Calculated elastic constant C12, formation energy, elastic constant C33 and density of crystals of space group P4/mmm that contain selenium

This table holds calculated elastic constant C12, formation energy, elastic constant C33 and density for 11 crystals of space group P4/mmm that contain selenium. The method is LDA, and the program is CP2K 2026.2. With LDA, volumes tend to come out slightly too small and densities slightly too high.

```
crystal      C12 (GPa)  formation energy (eV/atom)  C33 (GPa)  density (g/cm³)
GaInSe2           59.0                      -0.425     123.45             6.48
Cd2Sn2TeSe3       27.9                      -0.357     134.90             6.90
Zn2Sn2TeSe3       37.7                      -0.273     130.15             6.63
MgHgTeSe          53.1                      -0.523      97.82             7.42
CdSnTeSe          55.9                      -0.318     118.02             6.97
GeSnSe2           63.3                      -0.263     172.59             6.18
HgGeTeSe          64.0                      -0.083     116.92             8.25
Ge2TeSe           61.3                      -0.096     185.12             6.26
Ge2Sn2TeSe3        7.8                      -0.209     162.23             6.30
GeSnTeSe          59.6                      -0.182     156.38             6.42
Ge2SeS            68.9                      -0.263     203.04             5.37
```

A higher elastic constant C33 tends to go with a lower density. Compare Cd2Sn2TeSe3 with GaInSe2. With 134.90 GPa, Cd2Sn2TeSe3 has the higher elastic constant C33 (against 123.45 GPa), yet its density of 6.90 g/cm³ is higher than the 6.48 g/cm³ of GaInSe2. Mean elastic constant C33: 166.05 GPa for the 6 crystals that contain germanium, 120.87 GPa for the rest. Elastic constant C33 ranges from 97.82 GPa for MgHgTeSe to 203.04 GPa for Ge2SeS.